### Sheets that contain antimony: calculated energy above the bulk and minimum direct gap

For each of 11 sheets that contain antimony, we calculated the energy above the bulk and minimum direct gap with PBE+D3(BJ), using GPAW.

| crystal | form | energy above the bulk (J/m²) | minimum direct gap (eV) |
|---|---|---|---|
| Bi2Sb2As3Br3 | single layer | 0.20 | 0.5 |
| AgSbBr4 | 3 layers | 0.22 | 1.4 |
| SbBrO | single layer | 0.31 | 2.8 |
| Sb4SeS5 | 2 layers | 0.37 | 0.4 |
| ScBiSb2Te3Se3 | single layer | 0.42 | 1.1 |
| Bi2Sb4Te7Se2 | 2 layers | 0.44 | 0.5 |
| VSbC2 | single layer | 0.44 | 1.4 |
| Sb4Te4SeS | single layer | 0.46 | 0.9 |
| SbPO4 | single layer | 0.53 | 4.5 |
| Sb2As2Te3Se3 | 2 layers | 0.61 | 0.3 |
| SbAsP2 | single layer | 0.68 | 0.6 |

Of all the crystals in the table, SbAsP2 has the highest energy above the bulk (0.68 J/m²) and Bi2Sb2As3Br3 has the lowest energy above the bulk (0.20 J/m²). Across the table, the minimum direct gap does not follow the energy above the bulk in any obvious way. The 3 crystals that contain bromine have a mean energy above the bulk of 0.24 J/m², compared with 0.49 J/m² for the rest.